Volume per atom, formation energy, minimum optical phonon frequency and maximum zone-centre phonon frequency without LO shift across crystals of space group Cmmm

The table lists the volume per atom, formation energy, minimum optical phonon frequency and maximum zone-centre phonon frequency without LO shift of 8 crystals of space group Cmmm, calculated with PBE in SIESTA.

| crystal | volume per atom (Å³) | formation energy (eV/atom) | min. optical phonon at Γ (cm⁻¹) | max. phonon at Γ, no LO shift (cm⁻¹) |
|---|---|---|---|---|
| LiFeH4 | 7.6 | 0.0189 | -558.1 | 1965.77 |
| TiMoS4 | 19.3 | -0.8874 | 30.4 | 420.82 |
| ZrHfO4 | 12.9 | -3.4862 | 102.4 | 764.52 |
| InAg2Sn | 21.8 | 0.0619 | 26.5 | 148.02 |
| WMo | 16.0 | 0.0011 | 138.6 | 245.41 |
| AgRu3 | 14.7 | 0.5539 | -83.8 | 242.51 |
| GePbSe4 | 29.4 | 0.0692 | -79.8 | 179.16 |
| YNi4Cu | 13.8 | -0.2902 | 88.8 | 326.50 |

Where the formation energy is higher, the minimum optical phonon frequency is usually lower. WMo and TiMoS4 are an exception. With 0.0011 eV/atom against -0.8874 eV/atom, WMo has the higher formation energy, yet its minimum optical phonon frequency of 138.6 cm⁻¹ is higher than the 30.4 cm⁻¹ of TiMoS4. AgRu3 has the highest formation energy in the table, 0.5539 eV/atom, and ZrHfO4 the lowest formation energy, -3.4862 eV/atom. As usual for PBE, volumes come out a little larger than measured and densities a little lower. In this table a negative frequency denotes an imaginary mode. Its presence means the structure is unstable as given.